Density of states near the Fermi level, distance to the site's neighbours and change in volume per atom of point defects in crystals that contain molybdenum

The density of states near the Fermi level, distance to the site's neighbours and change in volume per atom given here for 18 point defects in crystals that contain molybdenum were calculated, with r2SCAN as the method and the unnamed code as the code.

```
crystal    crystal structure                                                               defect  DOS within 0.4 eV of the Fermi level (states/eV per atom)  mean distance to neighbours (Å)  change in volume (%)
TiMoSi                  Ima2                                           Al-doped, cell of 24 atoms                                                      0.710                           2.5837                   0.9
Mo3Ge                  Pm-3n                                                              8.33% W                                                      0.471                           2.8664                   0.1
ZrHfMo4                F-43m                                                                25% W                                                      0.512                           2.6870                   0.4
Ta3WMo2                 Amm2                                                               25% Ag                                                      0.759                           2.9757                   0.8
WMo                     C2/m                                            V-doped, cell of 24 atoms                                                      0.503                           2.7182                  -0.7
NbMo3C2N2               P3m1  P-doped, +1.2% biaxial strain in the (0001) plane, cell of 32 atoms                                                      0.278                           2.3542                   1.4
WMo4                    C2/m                                                             6.25% Ta                                                      0.500                           2.7544                   0.5
TaMoN2                   P-6                                           In-doped, cell of 36 atoms                                                      0.418                           2.2458                   1.4
Ta2Mo2CN               I-4m2                                            W-doped, cell of 30 atoms                                                      0.421                           2.1506                   0.0
MoSiC                   I4mm                                           Al-doped, cell of 27 atoms                                                      0.503                           2.5632                   2.6
Ru3Mo               P6_3/mmc                                                              16.7% V                                                      1.004                           2.6843                  -0.6
TaW2Mo2N5              P-6m2                                            V-doped, cell of 40 atoms                                                      0.479                           2.1484                  -0.8
ZrWMo2Si4               Pmm2                                           Ag-doped, cell of 32 atoms                                                      0.463                           2.5827                   0.2
BaMoO3      cubic perovskite                                                                25% K                                                      0.366                           2.8478                  -2.0
MoP2                  Cmc2_1                                                             8.33% Ag                                                      0.210                           2.6086                   1.5
MoN                   P6_3mc                                                              12.5% O                                                      0.333                           2.2267                   0.3
Al2Mo                   Cmmm                                           Ga-doped, cell of 54 atoms                                                      0.609                           2.7607                   0.1
WMoSi2Ge2               Amm2                                                               25% Hf                                                      0.217                           2.7254                   2.2
```

We see no clear connection between the change in volume per atom and the density of states near the Fermi level among these crystals. Of all entries, Al-doped MoSiC has the largest change in volume per atom (2.6 %), while BaMoO3 with 25% K has the smallest (-2.0 %). Splitting the table helps here: 4 crystals contain silicon, with a mean change in volume per atom of 1.5 %, while the other crystals average 0.2 %.